## Results for crystals of space group I4/mmm: minimum optical phonon frequency and elastic constant C13

For this report I calculated the minimum optical phonon frequency and elastic constant C13 of 13 crystals of space group I4/mmm with PBEsol, using the unnamed code, and the results are collected in the table.

```
crystal   min. optical phonon at Γ (cm⁻¹)  C13 (GPa)
Th2SeN2                                61       39.5
CsRe2P2                                64       31.7
HfTaGe                                 91       98.1
NbAl5Ir2                              110      103.2
ZrHf3N4                               116      115.1
Y3InN4                                119      101.4
AgPd3                                 138      156.3
VRh8                                  143      214.5
NiCu2Ag                               149      150.9
FeCo8                                 172      196.8
TiCo2Si2                              176      131.3
Al3InN4                               192      159.5
Al2Co                                 232      117.5
```

I found the highest minimum optical phonon frequency for Al2Co, at 232 cm⁻¹, while the lowest belongs to Th2SeN2, at 61 cm⁻¹. Crystals with a higher elastic constant C13 mostly have a higher minimum optical phonon frequency as well, though this is a tendency and not a strict rule.

For VRh8 and Al2Co, the relation is reversed. The elastic constant C13 of VRh8 is higher (214.5 GPa against 117.5 GPa), but its minimum optical phonon frequency is lower (143 cm⁻¹ against 232 cm⁻¹). The 3 crystals that contain cobalt have a mean minimum optical phonon frequency of 193 cm⁻¹, while the others have a mean of 118 cm⁻¹.